This table covers 9 crystals that contain bismuth. Their volume per atom and density were obtained from calculations with LDA in VASP. Mean atomic masses in the table follow from the formulas and are not outputs of the calculations.

| crystal | structure | volume per atom (Å³) | density (g/cm³) | mean atomic mass (u) |
|---|---|---|---|---|
| LuBi | rock salt | 28.0 | 11.4 | 192 |
| BiTe | zinc blende | 43.9 | 6.4 | 168 |
| PdBi | NiAs type | 21.6 | 12.1 | 158 |
| RuBi | rock salt | 20.0 | 12.9 | 155 |
| In2Bi | P6_3/mmc | 27.0 | 9.0 | 146 |
| ZnBi | rock salt | 23.1 | 9.9 | 137 |
| BiO | R3m | 20.3 | 9.2 | 112 |
| BaBiO3 | cubic perovskite | 16.2 | 8.1 | 79 |
| Ti2Bi2O7 | Fd-3m | 12.1 | 7.8 | 57 |

A higher mean atomic mass tends to go with a larger volume per atom, although not in every case. One departure from the trend concerns PdBi and In2Bi. The mean atomic mass is 158 u for PdBi and 146 u for In2Bi, while the volume per atom is 21.6 Å³ and 27.0 Å³ respectively, so the volume per atom of PdBi is smaller. Another counterexample is RuBi, whose mean atomic mass is higher than that of ZnBi (155 u against 137 u), while its volume per atom, at 20.0 Å³, is smaller than the 23.1 Å³ of ZnBi. Of the entries, 3 contain oxygen. Their volume per atom averages 16.2 Å³, against 27.3 Å³ for the others.